## A table of crystals that contain oxygen and their effective electron mass and band gap

This table collects 8 crystals that contain oxygen together with their effective electron mass and band gap. The values come from calculations with LAK, run in VASP. Keep in mind that the structures were first relaxed with PBEsol, and only then were the values calculated with another method. You do not need a calculation for the mean atomic mass: it comes straight from the formula.

| crystal | structure | mean atomic mass (u) | electron mass (mₑ) | band gap (eV) |
|---|---|---|---|---|
| CuReO4 | Fd-3m | 52 | 2.75 | 1.8 |
| BaHfTiSnO6 | F-43m | 58 | 0.79 | 2.8 |
| SnPbBi2O6 | R-3 | 84 | 0.62 | 2.0 |
| Si2GeSnO8 | P1 | 31 | 0.55 | 3.8 |
| K2SnPbO3 | C2 | 65 | 0.49 | 1.5 |
| ZrSiO4 | P-4m2 | 31 | 0.37 | 3.0 |
| Ta2BiPTe4O4 | Cm | 98 | 0.36 | 0.5 |
| YGa2InO6 | P-3m1 | 44 | 0.34 | 2.8 |

The largest band gap belongs to Si2GeSnO8 (3.8 eV), and the smallest to Ta2BiPTe4O4 (0.5 eV). As a general tendency, the mean atomic mass is lower where the band gap is larger. The trend is not followed by BaHfTiSnO6 and CuReO4. The band gap of BaHfTiSnO6 is larger (2.8 eV, against 1.8 eV for CuReO4), while the mean atomic mass of BaHfTiSnO6, at 58 u, is higher than the 52 u of CuReO4.